# Computed distance to the site's neighbours and change in volume per atom for zinc-doped crystals

We used UPET with PET-OMat-S to calculate the distance to the site's neighbours and change in volume per atom of 10 zinc-doped crystals. The table shows the values.

```
crystal     crystal structure                      defect  mean distance to neighbours (Å)  change in volume (%)
BAs               zinc blende  Zn-doped, cell of 32 atoms                           2.3181                   3.6
Co3Ni2Si10               C2/m  Zn-doped, cell of 45 atoms                           2.4304                   0.5
MgTlH3       cubic perovskite  Zn-doped, cell of 40 atoms                           2.8885                  −1.3
Cu2O                    Pn-3m  Zn-doped, cell of 24 atoms                           1.9312                   0.9
Sc3In2N5                 C2/m  Zn-doped, cell of 30 atoms                           2.3249                  −1.2
NbPt2Si3               Pmc2_1  Zn-doped, cell of 24 atoms                           2.6943                   0.5
Mg4GaBi                  R-3m  Zn-doped, cell of 24 atoms                           3.0957                  −1.0
Ga4In2As5P               Pmm2  Zn-doped, cell of 24 atoms                           2.4580                  −0.4
Ti2VPt                Heusler  Zn-doped, cell of 32 atoms                           2.6970                   0.1
LiO                  P6_3/mmc  Zn-doped, cell of 72 atoms                           2.1349                   0.6
```

The change in volume per atom tends to fall as the distance to the site's neighbours rises. An exception is Zn-doped NbPt2Si3. Its distance to the site's neighbours is larger than that of Zn-doped Sc3In2N5 (2.6943 Å against 2.3249 Å), but its change in volume per atom is larger: 0.5 % against −1.2 %. Of all entries, Zn-doped BAs has the largest change in volume per atom (3.6 %). Zn-doped MgTlH3 has the smallest (−1.3 %).